**Table of band gap and ionisation energy for films with (001) faces**

The table lists 16 films with (001) faces with their band gap and ionisation energy. All values were calculated with RPBE in GPAW. We did not relax the structures again. They had been relaxed with PBEsol before.

```json
[
  {"crystal": "GeSnO4(001)", "crystal structure": "P2_1/c", "film": "9.8 Å", "band gap (eV)": 0.80, "ionisation energy (eV)": 7.2},
  {"crystal": "MgTa2O6(001)", "crystal structure": "P4_2/mnm", "film": "18.4 Å", "band gap (eV)": 2.77, "ionisation energy (eV)": 7.3},
  {"crystal": "ZrSO(001)", "crystal structure": "P2_13", "film": "8.5 Å", "band gap (eV)": 1.98, "ionisation energy (eV)": 4.8},
  {"crystal": "TiSiO4(001)", "crystal structure": "P2_1", "film": "4.8 Å", "band gap (eV)": 0.87, "ionisation energy (eV)": 5.8},
  {"crystal": "ZrO2(001)", "crystal structure": "P4_2/mnm", "film": "9.7 Å", "band gap (eV)": 3.87, "ionisation energy (eV)": 5.9},
  {"crystal": "GeO2(001)", "crystal structure": "Pbcn", "film": "7.2 Å", "band gap (eV)": 2.14, "ionisation energy (eV)": 7.3},
  {"crystal": "HfO2(001)", "crystal structure": "I4_1/amd", "film": "13.1 Å", "band gap (eV)": 3.66, "ionisation energy (eV)": 5.7},
  {"crystal": "Ti2SO3(001)", "crystal structure": "–", "film": "9 Å, S at the surface", "band gap (eV)": 1.94, "ionisation energy (eV)": 7.1},
  {"crystal": "GaN(001)", "crystal structure": "–", "film": "8 Å, Ga at the surface", "band gap (eV)": 0.49, "ionisation energy (eV)": 4.5},
  {"crystal": "ScAlN2(001)", "crystal structure": "I4_1/amd", "film": "8.4 Å", "band gap (eV)": 1.39, "ionisation energy (eV)": 3.6},
  {"crystal": "Na2S(001)", "crystal structure": "Pnma", "film": "12.5 Å", "band gap (eV)": 1.97, "ionisation energy (eV)": 3.8},
  {"crystal": "TiO2(001)", "crystal structure": "–", "film": "9 Å, O at the surface", "band gap (eV)": 2.56, "ionisation energy (eV)": 6.4},
  {"crystal": "Ti2SeO3(001)", "crystal structure": "–", "film": "9 Å, Se at the surface", "band gap (eV)": 1.60, "ionisation energy (eV)": 6.5},
  {"crystal": "Li2PtF6(001)", "crystal structure": "P4_2/mnm", "film": "18.3 Å", "band gap (eV)": 2.47, "ionisation energy (eV)": 6.8},
  {"crystal": "LiI(001)", "crystal structure": "rock salt", "film": "5.9 Å", "band gap (eV)": 4.67, "ionisation energy (eV)": 6.0},
  {"crystal": "GaAlN2(001)", "crystal structure": "–", "film": "8 Å, Al at the surface", "band gap (eV)": 2.37, "ionisation energy (eV)": 4.8}
]
```

- In this table, the band gap and the ionisation energy show no clear relation.
- Compare Ti2SO3(001) with Na2S(001). Their band gap is close, 1.94 eV and 1.97 eV. But the ionisation energy is 7.1 eV for Ti2SO3(001) and 3.8 eV for Na2S(001).
- The ionisation energy averages 4.3 eV over the 3 crystals that contain nitrogen. Over the other crystals it averages 6.2 eV.